# Calculated work function and mean nearest-neighbour distance of films with (0001) faces

The table below lists the work function and mean nearest-neighbour distance of 12 films with (0001) faces. All values were calculated with PBE in VASP.

| crystal | crystal structure | film | work function (eV) | mean nearest-neighbour distance (Å) |
|---|---|---|---|---|
| Cu5Pd2(0001) | – | 15 Å, Pd at the surface | 5.2 | 2.568 |
| AuPtRh(0001) | – | 14 Å, Au at the surface | 5.2 | 2.746 |
| Co5Pd2(0001) | – | 14 Å, Pd at the surface | 5.0 | 2.466 |
| RuMo(0001) | – | 9 Å, Mo at the surface | 4.9 | 2.644 |
| VSi2(0001) | P6_422 | 10.6 Å | 4.1 | 2.484 |
| In2AgAu(0001) | – | 7 Å, In at the surface | 3.9 | 2.924 |
| LiHg3(0001) | P6_3/mmc | 12.0 Å | 3.8 | 3.049 |
| LiMg2(0001) | P6_3/mmc | 7.6 Å | 3.8 | 3.103 |
| Ti2Ag(0001) | – | 14 Å, Ag at the surface | 3.7 | 2.832 |
| Mg6CdPb(0001) | – | 10 Å, Pb at the surface | 3.7 | 3.118 |
| Mg3Au(0001) | P6_3/mmc | 12.9 Å | 3.3 | 2.770 |
| LaY2(0001) | – | 9 Å, Y at the surface | 3.2 | 3.547 |

As a general tendency, the work function is smaller where the mean nearest-neighbour distance is larger. Here is one case that does not fit: the mean nearest-neighbour distance is 3.103 Å for LiMg2(0001) and 2.770 Å for Mg3Au(0001), while the work function is 3.8 eV for LiMg2(0001) and 3.3 eV for Mg3Au(0001), so LiMg2(0001) has the larger work function of the two.